Below are 8 crystals of two elements. Their minimum direct gaps come from calculations with mTASK, run in VASP. A different method, r2SCAN+rVV10, was used to relax the structures first. The mean atomic mass is not a calculated result. It follows directly from the formula of each crystal.

```
crystal,minimum direct gap (eV),mean atomic mass (u)
CO2 (rutile),10.13,15
WSe2 (P6_3/mmc),1.70,114
SnSe (Pnma),1.80,99
MoTe2 (P6_3mc),1.18,117
BN (R3m),6.83,12
BS (R-3m),4.11,21
GaS (R-3m),3.16,51
MoTe2 (P-6m2),1.18,117
```

On the whole, a higher mean atomic mass goes with a smaller minimum direct gap in this table. A few crystals may not follow this. Not every pair fits. Compare CO2 (mean atomic mass 15 u, minimum direct gap 10.13 eV) with BN (mean atomic mass 12 u, minimum direct gap 6.83 eV). The mean atomic mass is higher for CO2, and yet the minimum direct gap is larger.